**Results for crystals that contain aluminium: density of states near the Fermi level and volume per atom**

The following table holds density of states near the Fermi level and volume per atom of 13 crystals that contain aluminium, as computed with r2SCAN in GPAW 26.7.0. We take the mean atomic mass from the formula, not from the calculations.

```
crystal                     mean atomic mass (u)  DOS within 0.2 eV of the Fermi level (states/eV per atom)  volume per atom (Å³)
NaAlPt3 (P6/mmm)                           127.0                                                       0.31                17.193
InAlSb2 (C222)                              96.3                                                       0.35                25.405
AlCuIr (Imma)                               94.2                                                       0.41                12.959
LaAlSe3 (cubic perovskite)                  80.6                                                       0.16                23.942
TaAl2 (Cmmm)                                78.3                                                       0.42                15.974
Al2Mo3 (P4/mbm)                             68.4                                                       0.76                15.241
NbAl6W (Cmmm)                               54.8                                                       0.35                15.309
AlNi (P4/mmm)                               42.8                                                       0.41                11.769
SrAl2Si2 (P-3m1)                            39.6                                                       0.08                22.684
Ti4AlCoN2 (P-6m2)                           38.2                                                       0.74                12.325
MgAl (P4/mmm)                               25.6                                                       0.38                18.886
LiAl2 (fluorite)                            20.3                                                       0.34                17.641
Li3Al2 (R-3m)                               15.0                                                       0.18                16.306
```

For the volume per atom, InAlSb2 leads the table with 25.405 Å³, and AlNi comes last with 11.769 Å³. The density of states near the Fermi level and the volume per atom tend to move in opposite directions: a higher density of states near the Fermi level usually comes with a smaller volume per atom. InAlSb2 and Li3Al2 do not fit the tendency. With the higher density of states near the Fermi level (0.35 states/eV per atom against 0.18 states/eV per atom), InAlSb2 still has the larger volume per atom (25.405 Å³ against 16.306 Å³).